# Crystals of space group I-4m2: calculated density and mean nearest-neighbour distance

The density and mean nearest-neighbour distance given below for 6 crystals of space group I-4m2 come from calculations with MACE-MPA-0+D3(BJ) in MACE 0.3.16.

```
crystal     density (g/cm³)  mean nearest-neighbour distance (Å)
HfSiGeSnO8            6.380                                1.784
Al2Ga5InN8            5.607                                1.925
Al2In3N5              5.834                                2.036
Al2In3P5              3.918                                2.465
Al2In3As5             4.919                                2.554
Al2In3Sb5             5.191                                2.741
```

The density and the mean nearest-neighbour distance broadly move in opposite directions: a higher density usually comes with a smaller mean nearest-neighbour distance. A counterexample is Al2In3Sb5, whose density (5.191 g/cm³) is higher than that of Al2In3P5 (3.918 g/cm³) but whose mean nearest-neighbour distance (2.741 Å) is larger than the value for Al2In3P5 (2.465 Å). The highest density in the table belongs to HfSiGeSnO8, at 6.380 g/cm³, while Al2In3P5 has the lowest, at 3.918 g/cm³.